Below are the density of states near the Fermi level and work function of 6 sheets that contain tellurium. The calculations used PBEsol as implemented in GPAW. The crystal structures were relaxed with PBE+D3(BJ) before these calculations.

```
crystal,form,DOS within 0.2 eV of the Fermi level (states/eV per atom),work function (eV)
SiTe2,"parallel, Te over Si",0.476,4.875
HfTe3,single layer,0.339,4.718
HfTe2,"parallel, Te over a deeper Te",0.275,4.758
ZrTeSe,single layer,0.272,4.964
ZrHf2Te3Se3,2 layers,0.204,4.979
HfTeSe,5 layers,0.225,4.949
```

The density of states near the Fermi level is highest for SiTe2, at 0.476 states/eV per atom, and lowest for ZrHf2Te3Se3, at 0.204 states/eV per atom. There is a tendency for the density of states near the Fermi level to be lower when the work function is larger. The tendency does not hold for SiTe2 and HfTe3. Although SiTe2 has a larger work function (4.875 eV against 4.718 eV), its density of states near the Fermi level of 0.476 states/eV per atom is higher than the 0.339 states/eV per atom of HfTe3. The 3 crystals that contain selenium have a mean density of states near the Fermi level of 0.234 states/eV per atom, the others a mean of 0.363 states/eV per atom.